In this example, UPET and PET-OMat-S+D3(BJ) were used to calculate the surface energy and mean nearest-neighbour distance for 15 films with (100) faces that contain arsenic, and the results are collected in the table below.

| crystal | crystal structure | film | surface energy (J/m²) | mean nearest-neighbour distance (Å) |
|---|---|---|---|---|
| TaAs(100) | I4_1md | 3.4 Å | 2.278 | 2.5509 |
| NbAs2(100) | C2/m | 8.2 Å | 1.725 | 2.6088 |
| AlGa4As5(100) | I-4 | 18.0 Å | 1.083 | 2.4743 |
| Al4GaAs5(100) | Imm2 | 6.0 Å | 0.962 | 2.4474 |
| Ba2CdAs2(100) | Cmc2_1 | 6.8 Å | 0.870 | 2.8732 |
| Al3Ga2As3P2(100) | Imm2 | 4.0 Å | 0.806 | 2.3628 |
| AlGa2SbAs2(100) | I-4m2 | 6.3 Å | 0.805 | 2.5007 |
| Ga6Sb2AsP3(100) | C2 | 6.1 Å | 0.761 | 2.4127 |
| AlIn2AsP2(100) | Imm2 | 4.2 Å | 0.724 | 2.4068 |
| Ga3SbAs2(100) | I-4m2 | 8.4 Å | 0.719 | 2.4948 |
| KMgAs(100) | P4/nmm | 9.2 Å | 0.692 | 2.8477 |
| Ga3Sb2As(100) | I-4m2 | 8.4 Å | 0.681 | 2.5637 |
| Ga3SbAsP(100) | Imm2 | 4.0 Å | 0.656 | 2.4012 |
| GaIn2SbAs2(100) | Imm2 | 8.6 Å | 0.646 | 2.5640 |
| K2NiAs2(100) | Cmcm | 9.6 Å | 0.482 | 2.7207 |

In this set of crystals, the mean nearest-neighbour distance does not tell us much about the surface energy. The two show no clear connection. Two crystals, TaAs(100) and Ga3Sb2As(100), have nearly equal mean nearest-neighbour distance (2.5509 Å, 2.5637 Å). Their surface energy, on the other hand, is clearly different: 2.278 J/m² compared with 0.681 J/m². Looking down the column, TaAs(100) has the highest surface energy in the table (2.278 J/m²), while K2NiAs2(100) has the lowest (0.482 J/m²).